### Formation energy, Fermi velocity and volume per atom of selected crystals of two elements

Calculated values of formation energy, Fermi velocity and volume per atom are tabulated for 10 crystals of two elements. The method is r2SCAN+D4 and the program VASP 6.6.1.

| crystal | structure | formation energy (eV/atom) | mean Fermi velocity (×10⁵ m/s) | volume per atom (Å³) |
|---|---|---|---|---|
| InSe | zinc blende | -0.3264 | 4.869 | 34.15 |
| AlAs | rock salt | -0.2756 | 7.491 | 17.95 |
| InSe | NiAs type | -0.5213 | 8.074 | 25.05 |
| LuTe | rock salt | -1.2949 | 8.518 | 26.90 |
| LuSe | rock salt | -1.8410 | 9.154 | 21.69 |
| LuS | rock salt | -2.2134 | 9.780 | 18.99 |
| Zn2Si | antifluorite | 0.1095 | 10.205 | 16.39 |
| Al3Cu | P4/mmm | -0.0924 | 10.578 | 14.40 |
| Al3Cu | C2/m | -0.0459 | 11.424 | 14.48 |
| Al3Cu | Cu3Au type | -0.0280 | 12.479 | 14.48 |

At 12.479 ×10⁵ m/s, the Fermi velocity of Al3Cu (Cu3Au type) is the highest in the table. That of InSe (zinc blende), 4.869 ×10⁵ m/s, is the lowest. Where the Fermi velocity is higher, the volume per atom is mostly smaller. Compare LuTe with AlAs: the Fermi velocity is 8.518 ×10⁵ m/s and 7.491 ×10⁵ m/s respectively, so LuTe has the higher Fermi velocity, yet its volume per atom is larger (26.90 Å³ against 17.95 Å³). In the series LuS 9.780 ×10⁵ m/s, LuSe 9.154 ×10⁵ m/s, LuTe 8.518 ×10⁵ m/s, only one element changes, going down a group, and the Fermi velocity falls at each step.